Here is a table of 10 crystals of space group I-42m with their density, effective electron mass and effective hole mass, all calculated with HSE06 in VASP 6.6.1.

| crystal | density (g/cm³) | electron mass (mₑ) | hole mass (mₑ) |
|---|---|---|---|
| CdAg2I4 | 4.954 | 0.3 | 0.62 |
| Mg2AlAgS4 | 2.940 | 0.3 | 1.65 |
| LiMg2AlSe4 | 3.339 | 0.2 | 0.67 |
| Zn2GaCuS4 | 4.189 | 0.2 | 0.56 |
| GaCd2AgS4 | 4.656 | 0.2 | 0.59 |
| GaCd2CuS4 | 4.553 | 0.2 | 0.78 |
| Mg2AlCuTe4 | 4.406 | 0.2 | 0.57 |
| InCd2CuS4 | 4.671 | 0.2 | 0.52 |
| GaCd2AuS4 | 5.506 | 0.1 | 0.53 |
| GaAgHg2Se4 | 6.808 | 0.1 | 0.18 |

On the whole, the density goes down as the effective hole mass goes up: where the effective hole mass is larger, the density is usually lower. CdAg2I4 goes against this. Its effective hole mass is larger than that of Zn2GaCuS4 (0.62 mₑ against 0.56 mₑ), yet its density is higher (4.954 g/cm³ against 4.189 g/cm³). The mean density is 3.562 g/cm³ for the 3 crystals that contain magnesium and 5.048 g/cm³ for all the others. GaAgHg2Se4 has the highest density, at 6.808 g/cm³, while Mg2AlAgS4 has the lowest, at 2.940 g/cm³. In GaCd2CuS4 4.553 g/cm³, GaCd2AgS4 4.656 g/cm³, GaCd2AuS4 5.506 g/cm³, where only one element moves down its group, the density goes up at each step.